### Calculated isotopically pure lattice thermal conductivity at 300 K and band gap of crystals of space group C2/c

In the table, 7 crystals of space group C2/c are given with their isotopically pure lattice thermal conductivity at 300 K and band gap, which were obtained from r2SCAN calculations in the unnamed code.

```
crystal,"lattice thermal conductivity at 300 K, single isotopes (W/(m K))",band gap (eV)
LuBiO4,3.65,1.0
LaBiO4,4.53,1.5
Sc2InN3,11.75,1.8
AsO2,7.09,2.6
SbO2,10.86,2.8
ScTaO4,4.26,4.3
LuTaO4,5.61,4.6
```

Between band gap and isotopically pure lattice thermal conductivity at 300 K, no clear connection can be made out for these crystals. Of all crystals in the table, LuBiO4 has the smallest band gap (1.0 eV) and LuTaO4 the largest (4.6 eV).